### Point defects in crystals that contain carbon: calculated maximum shift of a host atom and defect formation energy

What follows is a table of 11 point defects in crystals that contain carbon with their maximum shift of a host atom and defect formation energy, each value calculated with PBE in GPAW 26.7.0.

| crystal | crystal structure | defect | max. shift of a host atom (Å) | defect formation energy (eV) |
|---|---|---|---|---|
| B2SeC | R3m | B-on-C antisite, cell of 28 atoms | 0.10 | 1.11 |
| SiC | Imm2 | C-on-Si antisite, +2.25% biaxial strain in the (110) plane, cell of 32 atoms | 0.22 | 4.36 |
| SrC2 | I4/mmm | H interstitial, cell of 25 atoms | 0.27 | 0.64 |
| Si5Ge2SnC4 | P3m1 | Sn-on-Si antisite (site 3 of 5), cell of 36 atoms | 0.28 | 1.78 |
| Si2GeC | P3m1 | Ge-on-C antisite, cell of 36 atoms | 0.35 | -0.67 |
| Si2SnC3 | Cm | C-on-Si antisite (site 3 of 4), cell of 24 atoms | 0.37 | 4.86 |
| Ge3C | R3m | Ge-on-C antisite, cell of 28 atoms | 0.37 | 0.33 |
| Si4SnC5 | P3m1 | Si vacancy (site 3 of 4), cell of 29 atoms | 0.41 | 7.28 |
| Si5SnC6 | P3m1 | C interstitial, cell of 37 atoms | 0.61 | 5.21 |
| Zn5TeC2 | P-62m | Te-on-C antisite, −2% biaxial strain in the (0001) plane, cell of 24 atoms | 1.11 | 0.49 |
| Si4Ge3C | Amm2 | H interstitial, cell of 33 atoms | 1.54 | -0.98 |

Sorting the table by maximum shift of a host atom does not bring the defect formation energy into any recognisable order. Of all the crystals in the table, the Si vacancy in Si4SnC5 has the highest defect formation energy, at 7.28 eV, while the H interstitial in Si4Ge3C has the lowest, at -0.98 eV. The defects are all neutral, and their energies refer to atoms exchanged with the pure elements.